Below are mean nearest-neighbour distance, shear modulus and bulk modulus of 16 crystals that contain antimony. We calculated them with UPET at the PET-OMAD-S level.

```
crystal,mean nearest-neighbour distance (Å),shear modulus (GPa),bulk modulus (GPa)
IrSbS (Pmn2_1),2.45,74,138
YPtSb (half-Heusler),2.83,52,105
Ga2BSbAs2 (P3m1),2.29,44,74
Mg2NiAgSb2 (P-4m2),2.65,35,72
Al5SbAs3P (Cm),2.44,35,66
Al3SbAs2 (Imm2),2.49,34,61
Al8InBSb4As6 (Pm),2.45,30,59
AlIn3Sb2P2 (Pmm2),2.58,23,54
Al2Ga2Sb3As (Pm),2.56,29,52
Al5BiSb4 (I-4m2),2.68,28,50
AlIn4Sb4As (R3m),2.72,23,47
Al3Ga2In2Sb7 (I-4m2),2.68,24,46
In5Sb3As2 (I-4m2),2.73,22,46
Ca2SbI (R-3m),3.14,16,27
VSbTe4 (Pmn2_1),2.78,10,26
KLi2Sb (Heusler),3.08,15,26
```

A larger mean nearest-neighbour distance mostly goes with a lower bulk modulus here. YPtSb and Al2Ga2Sb3As go against this tendency. YPtSb has the larger mean nearest-neighbour distance (2.83 Å against 2.56 Å), but its bulk modulus is higher (105 GPa against 52 GPa).